Maximum zone-centre phonon frequency without LO shift and minimum optical phonon frequency of crystals of space group P-4m2 that contain oxygen from calculation

We calculated the maximum zone-centre phonon frequency without LO shift and minimum optical phonon frequency of 12 crystals of space group P-4m2 that contain oxygen with PET-OMat-S in UPET, and the table collects the results.

\begin{tabular}{lrr}
\hline
crystal & max. phonon at Γ, no LO shift (cm⁻¹) & min. optical phonon at Γ (cm⁻¹) \\
\hline
CaCdO2 & 429.73 & 121 \\
BiSbO4 & 540.20 & -188 \\
HfNbO4 & 625.54 & 108 \\
YTaO4 & 649.96 & -160 \\
ZrTiO4 & 651.52 & -141 \\
Hf2TiNbO8 & 669.29 & -88 \\
TiTaO4 & 672.55 & -63 \\
Hf2TiVO8 & 678.12 & -141 \\
Al2CO & 785.76 & 300 \\
Zr2Hf4SiGeO16 & 940.82 & -87 \\
Hf4TiWSi2O16 & 978.62 & 30 \\
W2SiGeO8 & 1046.13 & -121 \\
\hline
\end{tabular}

Of all entries, Al2CO has the highest minimum optical phonon frequency (300 cm⁻¹) and BiSbO4 has the lowest (-188 cm⁻¹). The maximum zone-centre phonon frequency without LO shift does not follow the minimum optical phonon frequency in any clear way here.

Read the negative entries in the frequency table as imaginary frequencies. They mean the structure is not stable in the form shown.